Films that contain oxygen: electron affinity and band gap

Calculations with PBEsol, run in VASP, provide the electron affinity and band gap of the 9 films that contain oxygen in the table below.

\begin{tabular}{lrrrr}
\hline
crystal & crystal structure & film & electron affinity (eV) & band gap (eV) \\
\hline
SiO2(010) & Cc & 8.7 Å & 4.88 & 1.72 \\
Mg3Zn2O5(110) & – & 7 Å, Zn at the surface & 4.79 & 0.94 \\
ZnGa2S3O(101) & – & 9 Å, O at the surface & 4.20 & 2.30 \\
GaBiO3(11-20) & R3c & 8.3 Å & 4.16 & 2.30 \\
LiGaO2(100) & Pna2\_1 & 8.1 Å & 3.76 & 1.99 \\
YCrO3(001) & Pnma & 7.8 Å & 3.53 & 0.33 \\
LiHC2O2(010) & P-1 & 4.7 Å & 3.42 & 2.75 \\
LaTaO4(001) & C2/m & 14.2 Å & 2.72 & 3.47 \\
BaWO4(110) & I4\_1/amd & 5.7 Å & 2.49 & 4.65 \\
\hline
\end{tabular}

- Of all entries, SiO2(010) has the largest electron affinity, at 4.88 eV, and BaWO4(110) the smallest electron affinity, at 2.49 eV.
- In most cases, a crystal with a larger electron affinity shows a smaller band gap.
- The tendency does not hold for ZnGa2S3O(101) and YCrO3(001). Although ZnGa2S3O(101) has a larger electron affinity (4.20 eV against 3.53 eV), its band gap is larger than that of YCrO3(001) (2.30 eV against 0.33 eV).